Calculated mean nearest-neighbour distance and density of crystals that contain arsenic

This table holds calculated mean nearest-neighbour distance and density for 10 crystals that contain arsenic. The method is r2SCAN, the program VASP 6.6.1.

<table>
<tr><th>crystal</th><th>mean nearest-neighbour distance (Å)</th><th>density (g/cm³)</th></tr>
<tr><td>B4As3P (P-43m)</td><td>2.0180</td><td>4.72</td></tr>
<tr><td>Ga3AsN2 (Cmc2_1)</td><td>2.0537</td><td>5.98</td></tr>
<tr><td>CsAsO2 (Pbcm)</td><td>2.0549</td><td>4.40</td></tr>
<tr><td>Al5B2As5P2 (R3m)</td><td>2.2789</td><td>3.59</td></tr>
<tr><td>Hf3Si3As8 (C2)</td><td>2.4482</td><td>6.49</td></tr>
<tr><td>ZnSnAs2 (Amm2)</td><td>2.5043</td><td>5.46</td></tr>
<tr><td>GaCdPd10As2 (Pmmm)</td><td>2.5692</td><td>10.46</td></tr>
<tr><td>In3SbAsP (Imm2)</td><td>2.6515</td><td>5.34</td></tr>
<tr><td>Ca4SnAs (I4mm)</td><td>3.1064</td><td>3.29</td></tr>
<tr><td>Th2AsP (P4/mmm)</td><td>3.1231</td><td>10.09</td></tr>
</table>

- At 10.46 g/cm³, the density of GaCdPd10As2 is the highest in the table. At 3.29 g/cm³, that of Ca4SnAs is the lowest.
- Sorting by mean nearest-neighbour distance leaves the density without any clear pattern.
- The mean nearest-neighbour distance hardly differs between Ca4SnAs (3.1064 Å) and Th2AsP (3.1231 Å), while the density does (3.29 g/cm³ against 10.09 g/cm³).